# Minimum direct gaps of crystals of space group P4_2/nmc

For 6 crystals of space group P4_2/nmc, we calculated the minimum direct gaps with LDA in GPAW, and the results are collected in the table below. Each structure had been relaxed with PBEsol before the present calculations. From the formula alone, the mean atomic mass is fixed, so it is not a computed result.

```
crystal  minimum direct gap (eV)  mean atomic mass (u)
KClO4                        5.4                  23.1
CsClO4                       5.5                  38.7
ZrS2                         0.7                  51.8
RbClO4                       5.4                  30.8
NaClO4                       4.9                  20.4
LiClO4                       5.4                  17.7
```

- In the present data, mean atomic mass and minimum direct gap vary largely independently of each other.
- No consistent direction is found for the minimum direct gap when one element is replaced by heavier ones of its group: LiClO4 5.4 eV, NaClO4 4.9 eV, KClO4 5.4 eV, RbClO4 5.4 eV, CsClO4 5.5 eV.
- The minimum direct gap ranges from 0.7 eV for ZrS2 to 5.5 eV for CsClO4.